Below are 19 point defects in crystals that contain lutetium with their change in volume per atom and distance to the site's neighbours. All values were calculated with SevenNet-l3i5 using SevenNet.

| crystal | crystal structure | defect | change in volume (%) | mean distance to neighbours (Å) |
|---|---|---|---|---|
| LuBO3 | R-3c | Si-doped, cell of 30 atoms | 1.88 | 1.62 |
| LuScTi2O7 | C2 | 16.7% V | -0.15 | 1.84 |
| LaLuY2O6 | P3m1 | Zr-doped, cell of 30 atoms | -0.94 | 2.11 |
| LuYF6 | P2/m | Hf-doped, cell of 32 atoms | 1.18 | 2.17 |
| LuAgO2 | R-3m | Na-doped, cell of 28 atoms | 0.24 | 2.18 |
| LuYO3 | P3m1 | Ca-doped, cell of 30 atoms | 1.25 | 2.30 |
| LuAl2GaO6 | R3 | Cd-doped, cell of 40 atoms | 3.04 | 2.30 |
| LuGaIn2O6 | R3 | F-doped, cell of 40 atoms | 1.11 | 2.34 |
| LuVO4 | I4_1/a | 6.25% Se | 6.48 | 2.38 |
| LaLuSO2 | P3m1 | Sr-doped, +1.5% biaxial strain in the (0001) plane, cell of 35 atoms | 1.05 | 2.56 |
| Lu2MgS4 | spinel | Cd-doped, cell of 28 atoms | 0.81 | 2.56 |
| La2LuYO6 | Pm | N-doped, cell of 40 atoms | 0.54 | 2.60 |
| LuSF | R-3m | 12.5% Zr | -1.02 | 2.62 |
| RbLuF4 | R-3m | K-doped, cell of 24 atoms | -1.67 | 2.68 |
| LaLuPt2Bi2 | R3m | 12.5% Pb | -0.44 | 2.87 |
| LuFe2 | cubic Laves | 25% Sc | -1.81 | 2.97 |
| KLuS2 | C2/m | Bi-doped, −1.5% biaxial strain in the (10-10) plane, cell of 36 atoms | 1.84 | 2.98 |
| Lu2Al8Co | P4/mmm | La-doped, cell of 33 atoms | 2.30 | 3.05 |
| RbLuSe2 | R-3m | Cs-doped, cell of 28 atoms | 0.97 | 3.50 |

Knowing the distance to the site's neighbours of a crystal here doesn't tell you much about its change in volume per atom. Although the distance to the site's neighbours of F-doped LuGaIn2O6 (2.34 Å) is close to that of LuVO4 with 6.25% Se (2.38 Å), the change in volume per atom is quite different: 1.11 % for F-doped LuGaIn2O6 and 6.48 % for LuVO4 with 6.25% Se.